We calculated minimum direct gap and formation energy for 11 crystals that contain zirconium with PBE, using SIESTA, and put the results in the table below. The mean atomic mass follows directly from the chemical formula, so no calculation was needed for it.

```
crystal,structure,minimum direct gap (eV),mean atomic mass (u),formation energy (eV/atom)
Zr3SnPb2O9,P4/mmm,2.1,63,-2.45
ZrHf2GeO8,P-4m2,1.0,54,-2.87
BaSrZrSnO6,P4/mmm,1.6,53,-2.87
ZrHf2TiO8,P2/m,2.3,52,-3.40
Ba2ZrTiO6,Amm2,3.1,51,-3.31
Zr2HfSnO8,Pmm2,2.3,51,-2.94
Zr3HfO8,P1,3.6,48,-3.59
ZrTiSn2O6,P4mm,2.1,47,-2.41
K2La2Zr3O10,I4/mmm,3.2,46,-3.18
ZrO2,P4_2/mnm,3.4,41,-3.45
Zr3Si3N8,R-3m,1.5,34,-1.15
```

Crystals with a higher formation energy mostly have a smaller minimum direct gap. It doesn't hold for ZrTiSn2O6 compared with ZrHf2GeO8. Its formation energy is higher (−2.41 eV/atom against −2.87 eV/atom), yet its minimum direct gap, at 2.1 eV, is larger than that of ZrHf2GeO8, at 1.0 eV.

Keep in mind that some of these crystals exist only on paper, and calculations of this kind can't say whether every one of them can be made.